Crystals of space group Fm-3m: calculated minimum direct gaps

Using VASP with HSE06, the minimum direct gaps were calculated for 9 crystals of space group Fm-3m, and the table below presents them side by side. It should be kept in mind that the geometries come from a prior relaxation with r2SCAN. Mean atomic mass is included for comparison, but it comes from the formula and not from the calculations.

| crystal | minimum direct gap (eV) | mean atomic mass (u) |
|---|---|---|
| La2ScAlSe6 | 1.25 | 82 |
| Cs2InAgBr6 | 1.36 | 97 |
| LaTaSn2O6 | 2.28 | 65 |
| HfTiSn2O6 | 2.71 | 56 |
| K2SnCl6 | 3.78 | 46 |
| Rb2SnCl6 | 3.91 | 56 |
| Sr2MgWO6 | 4.20 | 48 |
| SbF3 | 5.04 | 45 |
| Sr2HfSiO6 | 5.93 | 48 |

The table suggests that the minimum direct gap runs against the mean atomic mass, so that a higher mean atomic mass generally goes along with a smaller minimum direct gap. A counterexample is provided by Sr2MgWO6, whose mean atomic mass of 48 u is higher than the 46 u of K2SnCl6, while its minimum direct gap (4.20 eV) is nevertheless larger than the 3.78 eV of K2SnCl6. Of all the crystals in the table, Sr2HfSiO6 has the largest minimum direct gap, at 5.93 eV, whereas La2ScAlSe6 has the smallest minimum direct gap, at 1.25 eV.